# Computed densities of states near the Fermi level of crystals of space group R3m

This table holds calculated values, not measured ones: the densities of states near the Fermi level of 10 crystals of space group R3m, obtained with LDA in CP2K 2026.2. The geometries were fixed in advance by a relaxation with PBEsol, and these calculations used them as they were. I did not calculate the mean atomic mass. It comes directly from the chemical formula. These calculations cannot tell us whether every one of these crystals can actually be made. Some are known only on paper.

| crystal | mean atomic mass (u) | DOS within 0.2 eV of the Fermi level (states/eV per atom) |
|---|---|---|
| Ga2AsN | 57.09 | 0.1 |
| Sc2Al2SiC2 | 28.00 | 0.5 |
| ScB4As5 | 46.28 | 0.4 |
| Si3GeSnC3 | 38.95 | 0.1 |
| GaBSbN | 54.08 | 0.1 |
| AlGa4P2N3 | 40.98 | 0.0 |
| InBP2 | 46.89 | 0.1 |
| KTiPBr | 49.46 | 0.5 |
| CdFeSO | 54.08 | 0.7 |
| GaSbP6 | 47.17 | 0.2 |

There is no clear tendency linking the mean atomic masses and the densities of states near the Fermi level of these crystals. Compare ScB4As5 with InBP2. With 46.28 u and 46.89 u, the two are almost alike in mean atomic mass, yet the density of states near the Fermi level is 0.4 states/eV per atom for ScB4As5 and 0.1 states/eV per atom for InBP2. Of all the crystals here, CdFeSO has the highest density of states near the Fermi level (0.7 states/eV per atom), while AlGa4P2N3 has the lowest (0.0 states/eV per atom). Averaged over the 3 crystals that contain nitrogen, the density of states near the Fermi level is 0.1 states/eV per atom, compared with 0.4 states/eV per atom for the remaining crystals.